Calculations with PBE+D3(BJ) in VASP gave the ionisation energy, electron affinity and band gap of 6 films with (11-20) faces that contain arsenic, which are listed here. The geometries used here had been relaxed with r2SCAN.

```json
[
  {"crystal": "AlGaInAs3(11-20)", "crystal structure": "P3m1", "film": "6.2 Å", "ionisation energy (eV)": 5.1, "electron affinity (eV)": 4.68, "band gap (eV)": 0.4},
  {"crystal": "GaInAs2(11-20)", "crystal structure": "R3m", "film": "6.2 Å", "ionisation energy (eV)": 5.0, "electron affinity (eV)": 4.56, "band gap (eV)": 0.4},
  {"crystal": "Al5SbAs3P(11-20)", "crystal structure": "R3m", "film": "8.1 Å", "ionisation energy (eV)": 5.2, "electron affinity (eV)": 4.17, "band gap (eV)": 1.0},
  {"crystal": "GaAs(11-20)", "crystal structure": "wurtzite", "film": "10.2 Å", "ionisation energy (eV)": 5.1, "electron affinity (eV)": 3.83, "band gap (eV)": 1.3},
  {"crystal": "Ga2BAs3(11-20)", "crystal structure": "P3m1", "film": "3.9 Å", "ionisation energy (eV)": 5.4, "electron affinity (eV)": 3.75, "band gap (eV)": 1.7},
  {"crystal": "Al4Sb3As(11-20)", "crystal structure": "R3m", "film": "4.3 Å", "ionisation energy (eV)": 5.3, "electron affinity (eV)": 3.68, "band gap (eV)": 1.6}
]
```

In most cases, a larger band gap goes with a smaller electron affinity. The tendency does not hold for Ga2BAs3(11-20) and Al4Sb3As(11-20). Although Ga2BAs3(11-20) has the larger band gap, 1.7 eV compared with 1.6 eV, its electron affinity of 3.75 eV is larger than the 3.68 eV of Al4Sb3As(11-20).